Maximum zone-centre phonon frequency without LO shift and elastic constant C33 of crystals of space group P-3m1

Listed are 12 crystals of space group P-3m1. For each, maximum zone-centre phonon frequency without LO shift and elastic constant C33 were calculated with PBEsol, using VASP.

| crystal | max. phonon at Γ, no LO shift (cm⁻¹) | C33 (GPa) |
|---|---|---|
| Hf2CO | 653 | 408 |
| Si3C | 734 | 315 |
| Nb4Al2CN | 661 | 301 |
| NiCu2Ag | 272 | 267 |
| AlInCu2Se4 | 351 | 216 |
| Pd3Si2 | 302 | 210 |
| Sc3C2I | 577 | 172 |
| CdNiSn2 | 199 | 132 |
| Cd3TeSe2 | 156 | 98 |
| Sn3Te2Se | 142 | 71 |
| NaLi2LaBi2 | 336 | 63 |
| Cs2NaBr3 | 141 | 24 |

In most cases, the higher the maximum zone-centre phonon frequency without LO shift, the higher the elastic constant C33. Sc3C2I departs from the tendency relative to NiCu2Ag: maximum zone-centre phonon frequency without LO shift 577 cm⁻¹ against 272 cm⁻¹, elastic constant C33 172 GPa against 267 GPa. Its elastic constant C33 is thus lower although its maximum zone-centre phonon frequency without LO shift is higher. For the 4 entries that contain carbon, the mean maximum zone-centre phonon frequency without LO shift is 656 cm⁻¹. It is 237 cm⁻¹ for all other entries.